Crystals that contain silicon and their elastic constant C11, shear modulus and extinction coefficient at 193 nm

Calculations with PBEsol in GPAW gave the elastic constant C11, shear modulus and extinction coefficient at 193 nm of 11 crystals that contain silicon. The table shows the results.

| crystal | structure | C11 (GPa) | shear modulus (GPa) | extinction coefficient at 193 nm |
|---|---|---|---|---|
| WSi2 | P6_222 | 454.4 | 157.3 | 3.6 |
| MoSi2 | P6_222 | 433.6 | 158.5 | 3.6 |
| MgSiP2 | I-42d | 122.9 | 31.8 | 2.6 |
| MgSiAs2 | I-42d | 99.5 | 26.9 | 2.5 |
| Nb3Si | Pm-3n | 346.4 | 89.7 | 2.5 |
| FeSi | P2_13 | 411.3 | 146.5 | 2.4 |
| SiC | zinc blende | 388.9 | 185.3 | 2.0 |
| Mg2Si | antifluorite | 119.1 | 46.3 | 2.0 |
| GeSiO3 | cubic perovskite | 360.9 | 141.2 | 1.7 |
| ZnSiO3 | R3c | 506.5 | 144.3 | 0.3 |
| SiO2 | P3_221 | 73.7 | 38.3 | 0.0 |

Among these crystals, 3 contain oxygen. Their mean extinction coefficient at 193 nm is 0.7. For the rest it is 2.6. The extinction coefficient at 193 nm and the elastic constant C11 show no clear relation in this table.